# Density of states near the Fermi level and work function of films that contain iridium

Listed here are 11 films that contain iridium together with their density of states near the Fermi level and work function, each obtained from a PBEsol calculation in VASP.

```
crystal          crystal structure                     film  DOS within 0.2 eV of the Fermi level (states/eV per atom)  work function (eV)
Pd2Ir(010)                    Cmmm                    5.8 Å                                                      1.723               5.415
PdIr(11-20)                   R-3m                    9.5 Å                                                      1.620               5.024
CeIr2P2(100)                P4/nmm                    6.2 Å                                                      1.463               4.035
Co2Ir3(001)                      –  10 Å, Co at the surface                                                      1.338               4.486
IrRu(11-20)                   R-3m                    9.4 Å                                                      1.204               4.864
Pt2Ir3(001)                      –  10 Å, Pt at the surface                                                      1.177               5.656
Mn3Al3Ir2(0001)                  –   8 Å, Al at the surface                                                      0.923               4.715
Ir2RuSi6(100)               I4/mmm                    3.9 Å                                                      0.516               4.764
Ga3Ir(100)                P4_2/mnm                    6.5 Å                                                      0.476               4.313
TiIrO4(010)                 P2_1/c                    7.3 Å                                                      0.445               6.096
ZnGaCuIr(100)                    –  10 Å, Cu at the surface                                                      0.355               4.576
```

The work function ranges from 4.035 eV for CeIr2P2(100) to 6.096 eV for TiIrO4(010). No clear connection between the work function and the density of states near the Fermi level can be seen among these crystals.